Point defects in crystals that contain oxygen: change in volume per atom and distance to the site's neighbours

This section collects change in volume per atom and distance to the site's neighbours for 14 point defects in crystals that contain oxygen. All values are my own PET-OMat-S+D3(BJ) results from UPET 0.3.1.

```
crystal   crystal structure                                                              defect  change in volume (%)  mean distance to neighbours (Å)
LaGaS2O                Pbcm                                          Cl-doped, cell of 40 atoms                  2.29                           2.5620
LuYO3                  P3m1  Ba-doped, +1% biaxial strain in the (0001) plane, cell of 30 atoms                  3.69                           2.5270
SiGeN2O                P2_1                                                             12.5% S                  4.15                           2.2980
ZnCdW2O8                 P2                                                             6.25% F                  1.08                           2.2942
HfO2               P4_2/nmc                                          Er-doped, cell of 24 atoms                  1.89                           2.2615
ZnSnO3                  R-3                                          In-doped, cell of 40 atoms                  0.50                           2.1875
ZrO2                 P2_1/c                                           W-doped, cell of 24 atoms                  0.46                           2.1509
AlGa3O6                  Cm                                                            16.7% Sn                  6.22                           2.1443
CdO                  Cmc2_1                   12.5% In, +1% biaxial strain in the (11-20) plane                  0.12                           2.1149
Mg2Sn3O8             P6_3mc                                          Zn-doped, cell of 26 atoms                  0.06                           2.0420
AlRhO3             P6_3/mmc                                                             16.7% N                  0.12                           2.0077
K2TaNbO6             P4/mmm                                          Ru-doped, cell of 40 atoms                 −1.16                           1.9741
PbO2                   Pa-3                                          Al-doped, cell of 48 atoms                 −2.76                           1.9729
ZnSiO3                  R32                                          Al-doped, cell of 40 atoms                  1.14                           1.9291
```

The distance to the site's neighbours ranges from 1.9291 Å for Al-doped ZnSiO3 to 2.5620 Å for Cl-doped LaGaS2O. As a rule, a larger distance to the site's neighbours goes with a larger change in volume per atom in this table, with some exceptions. CdO with 12.5% In goes against this. Its distance to the site's neighbours is larger than that of Al-doped ZnSiO3 (2.1149 Å against 1.9291 Å), yet its change in volume per atom is smaller (0.12 % against 1.14 %). Although the distance to the site's neighbours of W-doped ZrO2 (2.1509 Å) is close to that of AlGa3O6 with 16.7% Sn (2.1443 Å), their values of change in volume per atom, 0.46 % and 6.22 %, are well separated.